## Results on density and formation energy for crystals of space group Cmm2

For 9 crystals of space group Cmm2, the density and formation energy have been calculated with r2SCAN, using GPAW 26.7.0. The results are collected in the table below. The mean atomic mass listed in the table is not a result of the calculations but follows directly from the chemical formula.

```json
[
  {"crystal": "W3Mo5", "density (g/cm³)": 13.545, "mean atomic mass (u)": 128.9, "formation energy (eV/atom)": 0.01},
  {"crystal": "Cr5W3", "density (g/cm³)": 12.656, "mean atomic mass (u)": 101.4, "formation energy (eV/atom)": 0.30},
  {"crystal": "Mo3Ge2PbC2", "density (g/cm³)": 7.455, "mean atomic mass (u)": 83.0, "formation energy (eV/atom)": 0.65},
  {"crystal": "Si3Ge2PbC2", "density (g/cm³)": 5.660, "mean atomic mass (u)": 57.6, "formation energy (eV/atom)": 0.46},
  {"crystal": "Zn3PbSe2S2", "density (g/cm³)": 5.484, "mean atomic mass (u)": 78.2, "formation energy (eV/atom)": -0.72},
  {"crystal": "NbCu3Te2S2", "density (g/cm³)": 5.333, "mean atomic mass (u)": 75.4, "formation energy (eV/atom)": -0.56},
  {"crystal": "Zn3CdSe2S2", "density (g/cm³)": 4.922, "mean atomic mass (u)": 66.3, "formation energy (eV/atom)": -0.87},
  {"crystal": "ZnIn2Se2S2", "density (g/cm³)": 4.792, "mean atomic mass (u)": 73.9, "formation energy (eV/atom)": -0.80},
  {"crystal": "V2MoO8", "density (g/cm³)": 3.736, "mean atomic mass (u)": 29.6, "formation energy (eV/atom)": -2.27}
]
```

Where the mean atomic mass is higher, the density is usually higher too. This does not hold for NbCu3Te2S2 and Si3Ge2PbC2. The mean atomic mass is 75.4 u for NbCu3Te2S2 and 57.6 u for Si3Ge2PbC2, while the density is 5.333 g/cm³ and 5.660 g/cm³, so the density of NbCu3Te2S2 is lower. Although the atoms of NbCu3Te2S2 are heavier, it is the less dense of the two because they take up more room, with a volume per atom of 23.462 Å³ against 16.896 Å³ for Si3Ge2PbC2. A distinction can be drawn between the 4 crystals that contain sulfur, with a mean density of 5.133 g/cm³, and the rest, with 8.610 g/cm³. The density ranges from 3.736 g/cm³ for V2MoO8 to 13.545 g/cm³ for W3Mo5.